This table covers 15 films with (010) faces that contain phosphorus. For each, it gives the electron affinity and band gap. We calculated them with PBEsol in VASP.

| crystal | crystal structure | film | electron affinity (eV) | band gap (eV) |
|---|---|---|---|---|
| SbPO4(010) | P2_1/m | 10.9 Å | 3.363 | 3.5 |
| AlGa2As2P(010) | Cm | 4.0 Å | 3.772 | 1.7 |
| GaIn4AsP4(010) | Cm | 8.2 Å | 4.008 | 1.2 |
| AlIn2P3(010) | Imm2 | 18.2 Å | 4.120 | 1.2 |
| Al5As3P2(010) | Cm | 7.9 Å | 4.398 | 1.1 |
| Al3GaIn2As3P3(010) | Cm | 18.2 Å | 4.240 | 1.0 |
| AlIn4Sb2P3(010) | R3m | 8.6 Å | 3.990 | 1.0 |
| Ga4SbAsP2(010) | Cm | 8.0 Å | 4.120 | 0.9 |
| Ga2AsP(010) | Cm | 5.9 Å | 4.595 | 0.9 |
| Ga6As5P(010) | Cm | 17.9 Å | 4.138 | 0.8 |
| AlIn2SbP2(010) | Imm2 | 8.5 Å | 4.109 | 0.6 |
| Al2GaInSb2P2(010) | Cm | 6.2 Å | 4.515 | 0.5 |
| OsP2(010) | Pnnm | 14.7 Å | 4.971 | 0.5 |
| AlGaIn2As3P(010) | Cm | 6.2 Å | 4.788 | 0.4 |
| AlGa3As2P2(010) | Cm | 5.9 Å | 5.040 | 0.2 |

There is an inverse trend between the band gap and the electron affinity. Crystals with a larger band gap mostly show a smaller electron affinity. Al5As3P2(010) and AlIn2SbP2(010) break the pattern. The band gap is 1.1 eV for Al5As3P2(010) and 0.6 eV for AlIn2SbP2(010). The electron affinity is 4.398 eV for Al5As3P2(010) and 4.109 eV for AlIn2SbP2(010), so that of Al5As3P2(010) is larger.

AlIn2P3(010) likewise goes against the tendency when set beside AlIn4Sb2P3(010). Its band gap of 1.2 eV exceeds the 1.0 eV of AlIn4Sb2P3(010). However, the electron affinity of AlIn2P3(010) is larger: 4.120 eV, against 3.990 eV for AlIn4Sb2P3(010). In this table, the electron affinity of AlGa3As2P2(010) is the largest, at 5.040 eV. That of SbPO4(010) is the smallest, at 3.363 eV.